Below are density and mean nearest-neighbour distance for 6 crystals of space group Pm-3m that contain carbon. They come from calculations with WC, carried out in GPAW. The mean atomic mass column comes from the formulas, not from the calculations.

```
crystal	density (g/cm³)	mean nearest-neighbour distance (Å)	mean atomic mass (u)
AlCo3C	7.100	2.0008	43
ZnCo3C	8.327	2.0037	51
ZnFe3C	7.771	2.0252	49
Mn3AlC	6.300	2.0429	41
Mn3GaC	7.594	2.0453	49
Lu3InC	10.318	2.5533	130
```

On the whole, the mean atomic mass rises with the density: where the density is higher, the mean atomic mass is mostly higher too. To get the density in g/cm³, take the mean atomic mass in u, divide it by the volume per atom in Å³, and multiply by 1.6605.